**Crystals of space group P-6m2: transverse speed of sound, elastic constant C44, basal-plane thermal expansion coefficient at 300 K and entropy at 298 K**

Calculations with PET-OMAD-S in UPET 0.3.1 gave the transverse speed of sound, elastic constant C44, basal-plane thermal expansion coefficient at 300 K and entropy at 298 K listed here. The table holds 9 crystals of space group P-6m2.

\begin{tabular}{lrrrr}
\hline
crystal & transverse speed of sound (km/s) & C44 (GPa) & basal-plane thermal expansion coefficient at 300 K (×10⁻⁶/K) & entropy at 298 K (J/(K·mol of atoms)) \\
\hline
SiC & 6.7 & 81.21 & 3.06 & 9.99 \\
NbVN2 & 5.3 & 199.94 & 4.88 & 13.56 \\
ZrMoC2 & 4.4 & 131.62 & 6.80 & 16.32 \\
Ta2NbN3 & 3.9 & 184.59 & 5.80 & 17.70 \\
NiRu3 & 3.5 & 117.28 & 5.56 & 28.03 \\
NiCu3 & 2.6 & 49.34 & 12.81 & 30.46 \\
NiIr3 & 2.8 & 106.54 & 5.92 & 33.79 \\
Al2CuAg & 2.3 & 29.88 & 47.34 & 35.13 \\
BaAgAs & 2.0 & 20.07 & 11.17 & 45.45 \\
\hline
\end{tabular}

There is a tendency here. A larger basal-plane thermal expansion coefficient at 300 K mostly means a lower transverse speed of sound. Compare ZrMoC2 with NiRu3. ZrMoC2 has the larger basal-plane thermal expansion coefficient at 300 K: 6.80 ×10⁻⁶/K against 5.56 ×10⁻⁶/K. Its transverse speed of sound is higher, though: 4.4 km/s against 3.5 km/s. The basal-plane thermal expansion coefficient at 300 K ranges from 3.06 ×10⁻⁶/K for SiC to 47.34 ×10⁻⁶/K for Al2CuAg.